We consider 8 point defects in crystals that contain aluminium. Their defect formation energy and gap between filled and empty levels were calculated at the PBE level with Quantum ESPRESSO 7.5 and are listed in the table.

| crystal | crystal structure | defect | defect formation energy (eV) | gap between filled and empty levels (eV) |
|---|---|---|---|---|
| GaAl3As4 | Pm | O interstitial, cell of 33 atoms | -1.459 | 1.109 |
| Al2AsP | P-4m2 | As-on-Al antisite, cell of 32 atoms | 2.397 | 0.227 |
| Sc2Al3InN6 | Amm2 | N vacancy (site 5 of 6), cell of 23 atoms | 2.558 | 0.000 |
| Al2Ga3InN6 | P3m1 | N vacancy (site 1 of 6), cell of 35 atoms | 3.398 | 0.000 |
| ZnAl2Se4 | I-4 | Al vacancy (site 1 of 2), cell of 34 atoms | 4.912 | 0.107 |
| Al4C3 | R-3m | C vacancy (5-fold site), cell of 27 atoms | 2.897 | 0.069 |
| Al2GaN3 | P3m1 | N vacancy (site 4 of 6), cell of 47 atoms | 5.583 | 0.000 |
| Sc3AlN4 | C2/m | Al-on-Sc antisite (site 1 of 2), cell of 32 atoms | 1.780 | 0.519 |

In general, the gap between filled and empty levels is smaller where the defect formation energy is higher, with some exceptions. Compared with the N vacancy in Sc2Al3InN6, the Al vacancy in ZnAl2Se4 has a higher defect formation energy (4.912 eV versus 2.558 eV) but a gap between filled and empty levels that is larger (0.107 eV versus 0.000 eV), contrary to the general tendency. The defects are neutral, and their energies are given for atoms exchanged with the pure elements.